Density and transverse speed of sound calculated for crystals of space group F-43m that contain oxygen

Using SevenNet 0.13.0, we computed the density and transverse speed of sound of 9 crystals of space group F-43m that contain oxygen at the SevenNet-0 level. The results are listed in the table.

\begin{tabular}{lrr}
\hline
crystal & density (g/cm³) & transverse speed of sound (km/s) \\
\hline
MgZnAl4O8 & 4.0 & 4.73 \\
BaSrTiNbO6 & 5.7 & 3.74 \\
MgZnIn4O8 & 6.0 & 2.83 \\
SiCO4 & 2.1 & 5.64 \\
SrLaTiAlO6 & 5.7 & 4.17 \\
BaNaHfNbO6 & 6.3 & 3.58 \\
Zr6SnPbO8F12 & 6.0 & 3.23 \\
ZnIn4CdO8 & 6.5 & 2.55 \\
MgZnGa4O8 & 5.5 & 3.43 \\
\hline
\end{tabular}

For the majority of entries, a crystal whose transverse speed of sound is higher than that of another has a lower density. Comparing BaSrTiNbO6 and MgZnGa4O8 shows a deviation from this behaviour, since BaSrTiNbO6 combines a higher transverse speed of sound (3.74 km/s against 3.43 km/s) with a density that is higher (5.7 g/cm³ against 5.5 g/cm³). Of all entries, the density is highest for ZnIn4CdO8, at 6.5 g/cm³, and lowest for SiCO4, at 2.1 g/cm³. Along the series MgZnAl4O8 4.0 g/cm³, MgZnGa4O8 5.5 g/cm³, MgZnIn4O8 6.0 g/cm³, in which a single element is replaced by the next member down its group, the density increases at every step.